### Computed values: band gap on the k-point mesh and maximum atomic spin moment of crystals that contain oxygen

In this example, VASP and r2SCAN were used to calculate the band gap on the k-point mesh and maximum atomic spin moment for 9 crystals that contain oxygen, and the results are collected in the table below. As a preparation step, all crystal structures were relaxed with PBE+U. A gap below 0.1 eV counts as zero. The mean atomic mass in the table is not a calculated result. It follows directly from the chemical formula.

\begin{tabular}{lrrr}
\hline
crystal & mean atomic mass (u) & gap on the k-point mesh (eV) & max. spin moment of an atom (μB) \\
\hline
CaVSb2O6 (R3) & 43 & 0.4 & 1.0 \\
NiCu2As2O7 (C2/c) & 37 & 0.0 & 1.6 \\
V2In2Bi2O9 (Pbam) & 60 & 0.5 & 1.8 \\
SrCo2Sb2O7 (C2) & 47 & 0.6 & 2.9 \\
Fe3TeO6 (R-3) & 39 & 0.0 & 3.7 \\
Sr2NbMnO6 (I4/mmm) & 42 & 0.0 & 3.7 \\
CsMnGeO4 (Pna2\_1) & 46 & 0.8 & 3.7 \\
Li2V3FeO8 (Cmc2\_1) & 25 & 0.3 & 4.1 \\
LiV3Fe2O8 (R3m) & 29 & 0.0 & 4.1 \\
\hline
\end{tabular}

- Next, compare mean atomic mass and band gap on the k-point mesh. In this table, a higher mean atomic mass usually goes along with a larger band gap on the k-point mesh.
- Exceptions do occur, such as Fe3TeO6 compared with Li2V3FeO8. With 39 u against 25 u, Fe3TeO6 has the higher mean atomic mass, but its band gap on the k-point mesh (0.0 eV) is smaller than that of Li2V3FeO8 (0.3 eV).
- Of the crystals listed, 3 contain iron. Their mean band gap on the k-point mesh is 0.1 eV, while the others have a mean of 0.4 eV.

One caution: a calculation like this cannot show that all of these crystals can be made, and some of them exist only on paper.